A table of computed minimum direct gaps for crystals of space group Imm2 that contain phosphorus

We calculated the minimum direct gaps of 12 crystals of space group Imm2 that contain phosphorus with HSE06@PBE. The runs were done in GPAW. The table below collects the results. We used structures relaxed previously with PBEsol. The mean atomic mass follows from the composition. It is not an output of the calculations. The results say nothing about whether all of these crystals can be made. Several may exist only on paper.

| crystal | mean atomic mass (u) | minimum direct gap (eV) |
|---|---|---|
| Ga2InAsP2 | 65.2 | 1.508 |
| Al3In2AsP4 | 50.9 | 2.192 |
| AlGaInP3 | 50.7 | 2.277 |
| Ga3P2N | 47.5 | 1.154 |
| Al3SbP2 | 44.1 | 1.301 |
| B3SbAsP | 43.3 | 1.181 |
| Al5As3P2 | 42.2 | 2.126 |
| Al3AsP2 | 36.3 | 2.282 |
| AlGaBP3 | 33.4 | 1.571 |
| AlB2AsP2 | 30.9 | 1.040 |
| AlB2P3 | 23.6 | 1.501 |
| B3P2N | 18.1 | 1.884 |

We find no clear trend between the minimum direct gap and the mean atomic mass.